**A table of lattice parameter c and maximum atomic spin moment for crystals of space group P-6m2 that contain palladium**

What follows is a table of 6 crystals of space group P-6m2 that contain palladium together with their lattice parameter c and maximum atomic spin moment. The values are not measured but calculated, using PBEsol as implemented in Quantum ESPRESSO.

| crystal | c (Å) | max. spin moment of an atom (μB) |
|---|---|---|
| Ni3Pd | 8.1675 | 0.769 |
| Ni2Pd | 12.3574 | 0.828 |
| Co3Pd | 8.1484 | 1.835 |
| CoNi2Pd | 8.1659 | 1.867 |
| Co2Pd | 12.3351 | 1.973 |
| FeCo2Pd | 8.2335 | 2.465 |

In this table the lattice parameter c does not follow the maximum atomic spin moment in any evident manner. Of the crystals listed, FeCo2Pd has the largest maximum atomic spin moment, 2.465 μB, and Ni3Pd the smallest, at 0.769 μB. The 3 crystals that contain nickel have a mean maximum atomic spin moment of 1.155 μB, whereas the others average 2.091 μB.